We calculate the band gaps of 16 crystals that contain zinc with PBEsol, running CP2K, and collect the results in this table. The calculations do not produce the mean atomic mass. We compute it from the formula.

| crystal | structure | mean atomic mass (u) | band gap (eV) |
|---|---|---|---|
| ZnPt3 | Cu3Au type | 163 | 0.00 |
| ZnCd3Te2Se2 | Pm | 102 | 0.24 |
| Sc2ZnPb | P4/mmm | 91 | 0.00 |
| LiZnPTe4 | I-4 | 88 | 0.30 |
| ZnCdSe2 | R-3m | 84 | 0.00 |
| MgZn3Se4 | P3m1 | 67 | 1.26 |
| ZnWO3 | R-3c | 59 | 0.00 |
| Ti2ZnNi | P4/mmm | 55 | 0.00 |
| Zn4CdS5 | P3m1 | 53 | 1.36 |
| ZnGa2SnN4 | I-42m | 47 | 0.63 |
| Ca2ZnWO6 | Fm-3m | 43 | 2.70 |
| Ca3ZnO | Pm-3m | 40 | 0.00 |
| ZnGa2O4 | spinel | 38 | 2.25 |
| LiZnPS4 | I-4 | 33 | 2.45 |
| ZnSiO3 | Imm2 | 28 | 2.45 |
| Zn2PHO5 | P-1 | 27 | 3.15 |

In most cases, a crystal whose mean atomic mass is higher has a smaller band gap. MgZn3Se4 breaks the pattern relative to Ca3ZnO. Its mean atomic mass is higher (67 u against 40 u), while its band gap is larger (1.26 eV against 0.00 eV). The 6 crystals that contain oxygen have a mean band gap of 1.76 eV. The others average 0.62 eV. As a rule, PBEsol underestimates band gaps compared with measurements.